The following table holds calculated values of the formation energy, band gap and lattice parameter a for 6 crystals of space group P4_2/mnm that contain sulfur. The calculations were done with PBEsol in VASP. The mean atomic mass is not a result of the calculations but follows directly from the formula.

| crystal | formation energy (eV/atom) | mean atomic mass (u) | band gap (eV) | a (Å) |
|---|---|---|---|---|
| V2MoS6 | -0.75 | 43 | 0.00 | 5.70 |
| HgS | -0.15 | 116 | 0.00 | 7.18 |
| CdS | -0.58 | 72 | 1.18 | 7.09 |
| ZnS | -0.76 | 49 | 2.24 | 6.52 |
| BeS | -1.04 | 21 | 3.11 | 5.87 |
| MgS | -1.39 | 28 | 3.29 | 6.80 |

Where the mean atomic mass is higher, the lattice parameter a is mostly larger too. Against this tendency, V2MoS6 has a higher mean atomic mass than BeS (43 u against 21 u) and still a smaller lattice parameter a (5.70 Å against 5.87 Å). When one element is exchanged for heavier members of the same group, as in ZnS 6.52 Å, CdS 7.09 Å, HgS 7.18 Å, the lattice parameter a rises at each step. The lattice parameter a is largest for HgS (7.18 Å) and smallest for V2MoS6 (5.70 Å).

It should be borne in mind that PBEsol usually gives band gaps smaller than those measured.